Formation energy, maximum atomic spin moment and density of states near the Fermi level of crystals of four elements

This table lists the formation energy, maximum atomic spin moment and density of states near the Fermi level of 13 crystals of four elements. We calculate all values with rVV10 in VASP.

\begin{tabular}{lrrr}
\hline
crystal & formation energy (eV/atom) & max. spin moment of an atom (μB) & DOS within 0.2 eV of the Fermi level (states/eV per atom) \\
\hline
PtMoSeS3 (Pm) & -0.432 & 0.12 & 0.29 \\
Hf3Co3Si2Ge (P-6) & -0.669 & 0.26 & 0.68 \\
MgTiSnTe4 (R3m) & -0.457 & 0.36 & 0.51 \\
Nb3Co3Si2Ge (P-6) & -0.498 & 0.41 & 0.82 \\
Re2TeSe2S (P3m1) & -0.023 & 0.44 & 0.80 \\
HfMoTe2Se2 (P2/m) & -0.565 & 0.50 & 0.60 \\
VPtSnS6 (Cm) & -0.582 & 1.14 & 0.45 \\
VPtSe2S2 (C2/m) & -0.517 & 1.23 & 0.43 \\
NbFeSe2S2 (P-6m2) & -0.673 & 1.64 & 0.72 \\
TaCrTe2Se2 (P-6m2) & -0.350 & 2.20 & 0.75 \\
VCr2Te4Se2 (C2/m) & -0.274 & 2.67 & 0.52 \\
Fe2P2Se3S3 (Cm) & -0.192 & 3.17 & 0.65 \\
Mn2SbPSe6 (R3) & -0.216 & 3.82 & 0.37 \\
\hline
\end{tabular}

The table's highest density of states near the Fermi level belongs to Nb3Co3Si2Ge (0.82 states/eV per atom), its lowest to PtMoSeS3 (0.29 states/eV per atom). We see no clear link between the maximum atomic spin moment and the density of states near the Fermi level across this table. For the 3 crystals that contain platinum, the density of states near the Fermi level averages 0.39 states/eV per atom, compared with 0.64 states/eV per atom for the rest.